**Computed mean nearest-neighbour distance, effective electron mass and minimum direct gap of sheets that contain tellurium**

Below are the mean nearest-neighbour distance, effective electron mass and minimum direct gap of 6 sheets that contain tellurium. All values come from optB88-vdW calculations run in CP2K 2026.2.

\begin{tabular}{lrrrr}
\hline
crystal & form & mean nearest-neighbour distance (Å) & electron mass (mₑ) & minimum direct gap (eV) \\
\hline
PbBi2Te4 & 2 layers & 3.20 & 0.099 & 0.7 \\
Bi5SbTe9 & single layer & 3.12 & 0.097 & 1.2 \\
GeSb2Te2S2 & single layer & 2.84 & 0.146 & 0.5 \\
WMoTe4 & single layer & 2.79 & 0.438 & 1.0 \\
GaTe & 2 layers & 2.61 & 0.284 & 1.1 \\
W2TeSe3 & single layer & 2.59 & 0.400 & 1.4 \\
\hline
\end{tabular}

Of all the crystals listed, WMoTe4 has the largest effective electron mass at 0.438 mₑ, while Bi5SbTe9 has the smallest at 0.097 mₑ. Crystals with a larger effective electron mass tend to have a smaller mean nearest-neighbour distance, though not in every case. The trend does not hold for PbBi2Te4 and Bi5SbTe9. The effective electron mass is 0.099 mₑ for PbBi2Te4 and 0.097 mₑ for Bi5SbTe9, while the mean nearest-neighbour distance is 3.20 Å for PbBi2Te4, which is larger than the 3.12 Å of Bi5SbTe9.